**Computed volume per atom and formation energy of crystals of space group Cmc2_1**

This table gives the volume per atom and formation energy of 14 crystals of space group Cmc2_1. The values come from PET-OMAD-S calculations run in UPET 0.3.1. The mean atomic mass follows directly from the formula of each crystal.

\begin{tabular}{lrrr}
\hline
crystal & mean atomic mass (u) & volume per atom (Å³) & formation energy (eV/atom) \\
\hline
HfGeTe4 & 126.92 & 28.33 & -0.47 \\
GePb3C2 & 119.71 & 21.89 & 1.19 \\
GeSnSe2 & 87.32 & 24.54 & -0.33 \\
Rb2Se3 & 81.57 & 32.16 & -0.80 \\
In3AsP2 & 80.22 & 26.31 & -0.20 \\
Mg2HgSe2S & 73.20 & 25.74 & -0.90 \\
Si2Ge3Sn & 65.46 & 23.30 & 0.03 \\
Zn3TeS2 & 64.64 & 21.79 & -0.66 \\
Zn2CdSeS2 & 64.38 & 21.87 & -0.72 \\
Mg2CdSe2S & 58.50 & 25.57 & -1.04 \\
Ga3AsP2 & 57.67 & 20.91 & -0.37 \\
MoP2 & 52.63 & 14.35 & -0.63 \\
Mg2ZnSe2S & 50.67 & 23.63 & -1.09 \\
AlGa2N3 & 34.74 & 11.07 & -0.91 \\
\hline
\end{tabular}

In most cases, the crystal with the larger volume per atom also has the higher mean atomic mass. Some pairs break this pattern. Mg2HgSe2S and GePb3C2 go against this tendency. Mg2HgSe2S has the larger volume per atom of the two (25.74 Å³ against 21.89 Å³). Yet its mean atomic mass is lower (73.20 u against 119.71 u). The largest value of the volume per atom is 32.16 Å³, for Rb2Se3. The smallest is 11.07 Å³, for AlGa2N3.